Calculated maximum atomic spin moment and band gap on the k-point mesh of crystals of four elements

Below are the maximum atomic spin moment and band gap on the k-point mesh of 8 crystals of four elements. The values are results of r2SCAN calculations carried out with VASP 6.6.1. Structural relaxation had been carried out beforehand with PBE+U. Zero stands for any gap under 0.1 eV. The column of mean atomic mass is derived from the formula of each crystal rather than calculated.

```
crystal     structure  mean atomic mass (u)  max. spin moment of an atom (μB)  gap on the k-point mesh (eV)
Ba2VAuO6       I4/mmm                 61.86                               0.0                           0.0
BaSrCo4O8        Imm2                 42.05                               2.7                           0.5
MnCdAgF6         C2/c                 43.25                               3.8                           0.8
CrAgPtF6         P31c                 52.10                               2.9                           1.6
Li3TiCr3O8       C2/m                 23.51                               2.9                           2.0
ScV2CrO8         C2/m                 27.24                               2.8                           2.1
MgMnBO4          Ccc2                 22.01                               3.7                           2.2
Cs2RbMn2F7     I4/mmm                 49.51                               4.6                           3.7
```

There is a tendency for the maximum atomic spin moment to be larger in crystals whose band gap on the k-point mesh is larger. One exception is ScV2CrO8. Its band gap on the k-point mesh is larger than that of MnCdAgF6 (2.1 eV against 0.8 eV), but its maximum atomic spin moment, 2.8 μB, is smaller than that of MnCdAgF6, 3.8 μB.